# Crystals that contain bismuth: volume per atom, density of states near the Fermi level, Fermi velocity and density

Using PBE in GPAW 26.7.0, volume per atom, density of states near the Fermi level, Fermi velocity and density were calculated for 9 crystals that contain bismuth, and the table gives the results.

<table>
<tr><th>crystal</th><th>structure</th><th>volume per atom (Å³)</th><th>DOS within 0.2 eV of the Fermi level (states/eV per atom)</th><th>mean Fermi velocity (×10⁵ m/s)</th><th>density (g/cm³)</th></tr>
<tr><td>CdGeBiN</td><td>P3m1</td><td>24.073</td><td>0.162</td><td>3.4</td><td>7.036</td></tr>
<tr><td>GaInBi2</td><td>P4/mmm</td><td>28.020</td><td>0.550</td><td>9.4</td><td>8.927</td></tr>
<tr><td>AuHg2Bi</td><td>F-43m</td><td>24.665</td><td>0.542</td><td>7.7</td><td>13.585</td></tr>
<tr><td>NiCuAgBi</td><td>F-43m</td><td>17.348</td><td>0.357</td><td>5.9</td><td>10.507</td></tr>
<tr><td>GaAuBi2</td><td>P4/mmm</td><td>25.044</td><td>0.473</td><td>9.3</td><td>11.349</td></tr>
<tr><td>ScBi</td><td>rock salt</td><td>27.357</td><td>0.197</td><td>6.1</td><td>7.707</td></tr>
<tr><td>NiRuBi2</td><td>P-3m1</td><td>20.485</td><td>0.698</td><td>5.0</td><td>11.707</td></tr>
<tr><td>Zn2PbBi</td><td>Pm</td><td>24.295</td><td>0.411</td><td>9.5</td><td>9.346</td></tr>
<tr><td>ZnHgBiCl</td><td>P3m1</td><td>33.716</td><td>0.236</td><td>4.2</td><td>6.284</td></tr>
</table>

In most cases, the density is higher where the density of states near the Fermi level is higher. Compare GaInBi2 with NiCuAgBi: GaInBi2 has the higher density of states near the Fermi level, 0.550 states/eV per atom against 0.357 states/eV per atom, and still its density (8.927 g/cm³) is lower than that of NiCuAgBi (10.507 g/cm³). At the top of the range, NiRuBi2 reaches a density of states near the Fermi level of 0.698 states/eV per atom. At the bottom stands CdGeBiN with 0.162 states/eV per atom.